Using PBEsol within Quantum ESPRESSO, we calculated the minimum direct gaps of 15 crystals of space group R3. The results are collected in the table. The geometries used here were obtained from an earlier relaxation with PBE. The mean atomic mass is fixed by the chemical formula and therefore does not depend on the calculations.

| crystal | mean atomic mass (u) | minimum direct gap (eV) |
|---|---|---|
| Al5GaN6 | 24.1 | 3.5 |
| YSc2AlO6 | 30.2 | 4.4 |
| Sc2AlInO6 | 32.8 | 3.6 |
| Al2CdGeO6 | 33.5 | 2.5 |
| NaLiNbSbO6 | 34.1 | 2.9 |
| YScAlInO6 | 37.2 | 3.8 |
| Mg2HfGeO6 | 39.6 | 3.8 |
| NaLiTaNbO6 | 40.0 | 3.2 |
| Na2TaNbO6 | 41.6 | 2.7 |
| MgZnSn2O6 | 42.3 | 1.9 |
| MgGeSn2O6 | 43.0 | 2.1 |
| Li2HfWO6 | 47.2 | 3.1 |
| NaLiTa2O6 | 48.8 | 3.3 |
| BaHfFe2O6 | 52.4 | 1.0 |
| LiTa2AuO6 | 66.2 | 1.8 |

- The data indicate an inverse tendency: where the mean atomic mass is higher, the minimum direct gap is mostly smaller.
- A counterexample is given by NaLiTa2O6 and Al2CdGeO6. With a mean atomic mass of 48.8 u, NaLiTa2O6 exceeds Al2CdGeO6 (33.5 u) in this respect, but its minimum direct gap, 3.3 eV, is larger than the 2.5 eV found for Al2CdGeO6.
- Among the crystals considered, YSc2AlO6 has the largest minimum direct gap (4.4 eV), while BaHfFe2O6 has the smallest (1.0 eV).
- Crystals that contain scandium, 3 in number, show a mean minimum direct gap of 3.9 eV, whereas the others show a mean of 2.6 eV.